### Maximum gap near the Fermi level and defect formation energy of aluminium vacancies

Calculations with PBEsol in Quantum ESPRESSO provided the maximum gap near the Fermi level and defect formation energy of the 7 aluminium vacancies in the table.

```
crystal     crystal structure                                      defect  max. gap near the Fermi level (eV)  defect formation energy (eV)
LiAl5O8                  Pmna  Al vacancy (site 3 of 3), cell of 27 atoms                                4.34                         12.34
LaAl2BiO6               I-42m                Al vacancy, cell of 39 atoms                                2.77                         11.43
Al2Ga3InN6                 Cm  Al vacancy (site 1 of 2), cell of 35 atoms                                1.24                          9.11
ScAl3N4                 Pm-3m                Al vacancy, cell of 31 atoms                                2.11                          7.00
Al6InAs2P5               Imm2  Al vacancy (site 2 of 6), cell of 27 atoms                                1.04                          4.92
Al2GaP3                  C222  Al vacancy (site 3 of 3), cell of 23 atoms                                1.18                          4.76
Al4Ga2As5P                 Cm  Al vacancy (site 4 of 4), cell of 35 atoms                                0.95                          3.85
```

A larger maximum gap near the Fermi level is mostly accompanied by a higher defect formation energy in this table. One deviation concerns the Al vacancy in ScAl3N4 and the Al vacancy in Al2Ga3InN6: with 2.11 eV against 1.24 eV, the Al vacancy in ScAl3N4 has the larger maximum gap near the Fermi level, yet its defect formation energy, 7.00 eV, is lower than the 9.11 eV of the Al vacancy in Al2Ga3InN6. Averaged over the 3 crystals that contain phosphorus, the maximum gap near the Fermi level is 1.06 eV, while the other crystals give a mean of 2.61 eV. Defect energies are for the neutral charge state and for exchange of atoms with the elements in their pure form.